For 11 films that contain strontium, we calculated the ionisation energy and band gap. The calculations used HISS and were carried out in the unnamed plane-wave code. The crystal structures were relaxed beforehand with HSE06.

```
crystal          crystal structure    film  ionisation energy (eV)  band gap (eV)
SrGeF6(001)                  Fm-3m  12.6 Å                  11.390          9.358
SrTa2O6(11-20)               P-31m   5.3 Å                   8.374          6.714
Sr2SnO4(110)                  Cmce   5.2 Å                   5.894          4.324
Sr2TiO4(100)                I4/mmm   9.7 Å                   5.306          4.021
SrCa4O5(010)                  C2/m   6.8 Å                   4.858          3.852
SrAlGaSe4(100)              P4/nbm  15.3 Å                   7.040          3.394
SrS3(010)                     Aea2  16.1 Å                   5.950          2.741
SrMg2As2(11-20)              P-3m1  13.2 Å                   4.825          2.214
SrB2C2(100)                 I4/mcm  10.8 Å                   4.983          2.047
Sr2ZnAsP(110)               Cmc2_1  12.2 Å                   3.081          1.429
Sr2MgSb2(100)               Cmc2_1   9.5 Å                   4.052          1.201
```

At the top of the ionisation energy scale sits SrGeF6(001), with 11.390 eV. At the bottom sits Sr2ZnAsP(110), with 3.081 eV. There is a clear tendency here. The band gap is usually larger when the ionisation energy is higher. Compare SrAlGaSe4(100) with Sr2SnO4(110). The ionisation energy is 7.040 eV for SrAlGaSe4(100) and 5.894 eV for Sr2SnO4(110). The band gap is 3.394 eV for SrAlGaSe4(100) and 4.324 eV for Sr2SnO4(110). So SrAlGaSe4(100) has the higher ionisation energy but the smaller band gap. One more pair runs against the pattern, SrS3(010) and Sr2TiO4(100). Of the two, SrS3(010) has the higher ionisation energy, 5.950 eV against 5.306 eV. Its band gap is still smaller, at 2.741 eV compared with 4.021 eV for Sr2TiO4(100).